Calculated defect formation energy, gap between filled and empty levels, outward shift of the neighbours and maximum shift of a host atom of point defects in crystals that contain cadmium

Below are the defect formation energy, gap between filled and empty levels, outward shift of the neighbours and maximum shift of a host atom of 7 point defects in crystals that contain cadmium. All values come from calculations with PBEsol in Quantum ESPRESSO 7.5.

| crystal | crystal structure | defect | defect formation energy (eV) | gap between filled and empty levels (eV) | mean outward shift of neighbours (Å) | max. shift of a host atom (Å) |
|---|---|---|---|---|---|---|
| MgZnCdO3 | P3m1 | Zn vacancy, cell of 23 atoms | 5.037 | 0.000 | 0.1 | 0.15 |
| Zn5CdO6 | R3 | O vacancy (site 1 of 4), cell of 23 atoms | 4.049 | 0.863 | -0.1 | 0.24 |
| MgZnCd2O4 | P3m1 | O vacancy (next to 4 Cd), cell of 31 atoms | 1.883 | 1.216 | -0.3 | 0.27 |
| Cd2TeSe | R3m | Cd vacancy (next to 3 Se and 1 Te), cell of 27 atoms | 2.688 | 0.000 | -0.1 | 0.35 |
| CdHg2Te3 | P3m1 | Cd-on-Te antisite (next to 4 Hg), cell of 24 atoms | 1.452 | 0.126 | 0.0 | 0.39 |
| ZnCd2Te3 | I-4m2 | Te-on-Zn antisite, cell of 30 atoms | 2.122 | 0.828 | 0.3 | 0.50 |
| Sr4CdHgGe2 | R-3m | Sr vacancy (next to 3 Cd, 4 Ge and 1 Hg), cell of 31 atoms | 1.041 | 0.000 | -0.8 | 1.37 |

The 4 crystals that contain zinc have a mean gap between filled and empty levels of 0.727 eV. For the others, the mean is 0.042 eV. The gap between filled and empty levels does not rise or fall with the maximum shift of a host atom in any consistent manner here.